This screening covered 11 films that contain cadmium. Their surface energy and mean nearest-neighbour distance were computed with SevenNet-l3i5 in SevenNet and are collected in the table.

| crystal | crystal structure | film | surface energy (J/m²) | mean nearest-neighbour distance (Å) |
|---|---|---|---|---|
| MgZn2CdO4(010) | Amm2 | 11.8 Å | 2.06 | 1.9770 |
| MgZnCdO3(11-20) | P3m1 | 6.3 Å | 1.18 | 1.9884 |
| CdSnO3(001) | C2/m | 14.1 Å | 0.84 | 2.0868 |
| Cd2SiSnP4(100) | I-4 | 8.6 Å | 0.67 | 2.3749 |
| ScCd3(0001) | P6_3/mmc | 12.0 Å | 0.67 | 3.0447 |
| CdGeAs2(110) | I-42d | 6.3 Å | 0.47 | 2.4917 |
| MgCdS2(11-20) | P3m1 | 6.1 Å | 0.45 | 2.4387 |
| EuCd2As2(0001) | P-3m1 | 7.3 Å | 0.39 | 2.7917 |
| MgCd3Se3S(11-20) | R3m | 10.6 Å | 0.34 | 2.5715 |
| Cd2SeS(11-20) | R-3m | 4.0 Å | 0.27 | 2.5340 |
| CdSe(11-20) | wurtzite | 8.6 Å | 0.24 | 2.6261 |

MgZn2CdO4(010) and ScCd3(0001) mark the lower and upper limits of the mean nearest-neighbour distance, with 1.9770 Å and 3.0447 Å respectively. Crystals with a larger mean nearest-neighbour distance tend to have a lower surface energy, though not without exceptions. The rule does not hold for every pair. Although ScCd3(0001) has the larger mean nearest-neighbour distance (3.0447 Å, compared with 2.5340 Å for Cd2SeS(11-20)), its surface energy of 0.67 J/m² is higher than the 0.27 J/m² of Cd2SeS(11-20). Compare MgZn2CdO4(010) (mean nearest-neighbour distance 1.9770 Å, surface energy 2.06 J/m²) with MgZnCdO3(11-20) (mean nearest-neighbour distance 1.9884 Å, surface energy 1.18 J/m²). The mean nearest-neighbour distance nearly agrees, while the surface energy does not.